## Point defects in crystals that contain molybdenum: maximum atomic spin moment and maximum gap near the Fermi level from calculation

The table lists the calculated maximum atomic spin moment and maximum gap near the Fermi level of 6 point defects in crystals that contain molybdenum, obtained at the rVV10 level with the unnamed plane-wave code.

| crystal | crystal structure | defect | max. spin moment of an atom (μB) | max. gap near the Fermi level (eV) |
|---|---|---|---|---|
| MoTe2 | P6_3/mmc | Al-doped, cell of 24 atoms | 0.24 | 0.267 |
| W4MoS10 | Cm | Mo-on-S antisite (site 2 of 10), cell of 30 atoms | 1.50 | 0.311 |
| MoCl3 | C2/m | Mo interstitial, cell of 33 atoms | 1.24 | 0.317 |
| WMo2Te4Se2 | P3m1 | P-doped, cell of 63 atoms | 0.20 | 0.324 |
| WMo3Te8 | P-6m2 | Te vacancy (site 4 of 4), cell of 35 atoms | 0.54 | 0.386 |
| WMo3O12 | Pm | 4.17% N | 0.52 | 0.571 |

Across these crystals, the maximum atomic spin moment and the maximum gap near the Fermi level appeared to vary independently. The largest maximum gap near the Fermi level belonged to WMo3O12 with 4.17% N (0.571 eV), the smallest to Al-doped MoTe2 (0.267 eV).